## Computed maximum atomic spin moment and maximum gap near the Fermi level for point defects in crystals that contain arsenic

The values in this table come from TPSS calculations in VASP 6.6.1 and cover the maximum atomic spin moment and maximum gap near the Fermi level of 6 point defects in crystals that contain arsenic. All calculations use structures relaxed beforehand with r2SCAN.

```json
[
  {"crystal": "K2AgAs", "crystal structure": "Cmcm", "defect": "25% Sn", "max. spin moment of an atom (μB)": 0.341, "max. gap near the Fermi level (eV)": 0.572},
  {"crystal": "MgSiAs2", "crystal structure": "I-42d", "defect": "Ge-doped, cell of 32 atoms", "max. spin moment of an atom (μB)": 0.276, "max. gap near the Fermi level (eV)": 0.633},
  {"crystal": "Al5As2P3", "crystal structure": "I-4m2", "defect": "As vacancy, cell of 49 atoms", "max. spin moment of an atom (μB)": 0.042, "max. gap near the Fermi level (eV)": 0.685},
  {"crystal": "Al4SbAs2P", "crystal structure": "P3m1", "defect": "Al vacancy (next to 4 As), cell of 31 atoms", "max. spin moment of an atom (μB)": 0.232, "max. gap near the Fermi level (eV)": 0.719},
  {"crystal": "AlAs", "crystal structure": "wurtzite", "defect": "As vacancy, cell of 47 atoms", "max. spin moment of an atom (μB)": 0.133, "max. gap near the Fermi level (eV)": 1.023},
  {"crystal": "Al4As3P", "crystal structure": "P-43m", "defect": "P vacancy, cell of 31 atoms", "max. spin moment of an atom (μB)": 0.041, "max. gap near the Fermi level (eV)": 1.301}
]
```

K2AgAs with 25% Sn marks the lower end of the maximum gap near the Fermi level values with 0.572 eV, and the P vacancy in Al4As3P the upper end with 1.301 eV. In general, the maximum atomic spin moment falls as the maximum gap near the Fermi level rises, although not in every case. The tendency does not hold between the Al vacancy in Al4SbAs2P and the As vacancy in Al5As2P3: the maximum gap near the Fermi level is 0.719 eV for the Al vacancy in Al4SbAs2P and 0.685 eV for the As vacancy in Al5As2P3, but the maximum atomic spin moment is 0.232 μB for the Al vacancy in Al4SbAs2P and 0.042 μB for the As vacancy in Al5As2P3, so the Al vacancy in Al4SbAs2P has the larger maximum atomic spin moment.